Crystals of space group P3m1 that contain carbon: computed lattice parameter a and formation energy

Listed below are the lattice parameter a and formation energy of 16 crystals of space group P3m1 that contain carbon. The values were calculated with VASP at the LDA level.

```
crystal	a (Å)	formation energy (eV/atom)
TiSi2C3	3.1308	-0.121
TaNbC	3.0886	-0.585
Si5C	3.5530	0.276
Ta2GeSnC2	3.3701	0.416
TiNb2CN2	3.0640	-1.270
WMoSi2C4	3.0758	0.303
Sn3C	3.4154	0.562
VMoC	2.9408	-0.362
Si3Sn2C	3.8367	0.639
Ti3Cr3C2N4	2.9214	-1.108
Al2CS	3.4108	-0.511
ZrSi5C6	3.1346	-0.123
HfSi7C8	3.1081	-0.179
Ti2WMoC2	2.9692	-0.513
TiSiC2	3.2257	-0.099
Si7PbC8	3.1384	0.070
```

The largest lattice parameter a is found for Si3Sn2C (3.8367 Å), the smallest for Ti3Cr3C2N4 (2.9214 Å). A higher formation energy is generally accompanied by a larger lattice parameter a, although the trend is not strict. An exception is provided by WMoSi2C4 and Al2CS: WMoSi2C4 has the higher formation energy (0.303 eV/atom against -0.511 eV/atom), yet its lattice parameter a is smaller (3.0758 Å against 3.4108 Å). For the 3 crystals that contain tin, the lattice parameter a averages 3.5407 Å, against 3.1355 Å for all other entries.